For 12 crystals of space group Pm, the table gives the densities of states near the Fermi level as calculated in VASP 6.6.1 at the r2SCAN+rVV10 level. Before the calculations, each structure was relaxed using r2SCAN. The mean atomic mass is not a calculated result. It follows directly from the formula. The calculations do not tell us if every crystal here can be made. Some of them have not been made and exist only on paper.

| crystal | mean atomic mass (u) | DOS within 0.2 eV of the Fermi level (states/eV per atom) |
|---|---|---|
| Ti3MoSi4 | 44 | 0.53 |
| Ti3VSi4 | 38 | 0.50 |
| NbMoCN | 54 | 0.47 |
| ZrTi2PtSi4 | 62 | 0.46 |
| MgCdCu2O4 | 41 | 0.33 |
| InBSbAs | 81 | 0.29 |
| Zn3Ag3Sn2 | 95 | 0.28 |
| CoPd3Si3Ge | 67 | 0.26 |
| Si3Sn2Pb3 | 118 | 0.26 |
| PdPt3Si2Ge2 | 112 | 0.25 |
| PdPt2IrSi4 | 100 | 0.22 |
| Si2Ge3Sn2C | 65 | 0.03 |

Of all entries, Ti3MoSi4 has the highest density of states near the Fermi level (0.53 states/eV per atom) and Si2Ge3Sn2C the lowest density of states near the Fermi level (0.03 states/eV per atom). There is a tendency for the density of states near the Fermi level to be lower when the mean atomic mass is higher.

The tendency does not hold for Si3Sn2Pb3 and Si2Ge3Sn2C. Although Si3Sn2Pb3 has a higher mean atomic mass (118 u against 65 u), its density of states near the Fermi level of 0.26 states/eV per atom is higher than the 0.03 states/eV per atom of Si2Ge3Sn2C. The same happens with NbMoCN and MgCdCu2O4: NbMoCN has the higher mean atomic mass, 54 u versus 41 u, while its density of states near the Fermi level, 0.47 states/eV per atom, is higher than that of MgCdCu2O4, 0.33 states/eV per atom. The mean density of states near the Fermi level is 0.50 states/eV per atom among the 3 crystals that contain titanium and 0.27 states/eV per atom among the rest.